# Germanium vacancies in crystals that contain tellurium: outward shift of the neighbours and maximum shift of a host atom

Here 10 germanium vacancies in crystals that contain tellurium are compared by their outward shift of the neighbours and maximum shift of a host atom, each value calculated with rVV10 as implemented in the unnamed code.

| crystal | crystal structure | defect | mean outward shift of neighbours (Å) | max. shift of a host atom (Å) |
|---|---|---|---|---|
| GeSb2Te2Se2 | – | Ge vacancy, sheet, cell of 27 atoms | -0.115 | 1.03 |
| Ge4TeSe2S | Pm | Ge vacancy (next to 2 Se and 1 Te), cell of 31 atoms | -0.077 | 0.50 |
| HfTiGe2Te8 | Cm | Ge vacancy (next to 3 Te and 1 Ti), cell of 35 atoms | -0.072 | 0.24 |
| GaGe3BiTe6 | Cm | Ge vacancy (site 1 of 3), cell of 32 atoms | -0.042 | 0.26 |
| GeBi2Te4 | R3m | Ge vacancy, cell of 27 atoms | -0.042 | 0.20 |
| GeBiSbTe4 | R-3m | Ge vacancy (site 2 of 2), cell of 41 atoms | -0.012 | 0.11 |
| Ge4SnTe4Se | R3m | Ge vacancy (site 4 of 4), cell of 29 atoms | 0.029 | 0.17 |
| Ge4SnTe4S | Cm | Ge vacancy (site 3 of 4), cell of 29 atoms | 0.034 | 0.16 |
| Ge3SnTeSe3 | Pm | Ge vacancy (next to 2 Se and 1 Te), cell of 31 atoms | 0.076 | 0.31 |
| Ge8Te3Se3S2 | Pm | Ge vacancy (site 5 of 8), cell of 31 atoms | 0.386 | 1.12 |

- The outward shift of the neighbours ranges from -0.115 Å for the Ge vacancy in GeSb2Te2Se2 up to 0.386 Å for the Ge vacancy in Ge8Te3Se3S2.
- If the crystals are sorted by outward shift of the neighbours, the maximum shift of a host atom column does not follow in any clear way.
- Averaged over the 3 crystals that contain sulfur, the outward shift of the neighbours comes to 0.114 Å, compared with -0.025 Å for the rest.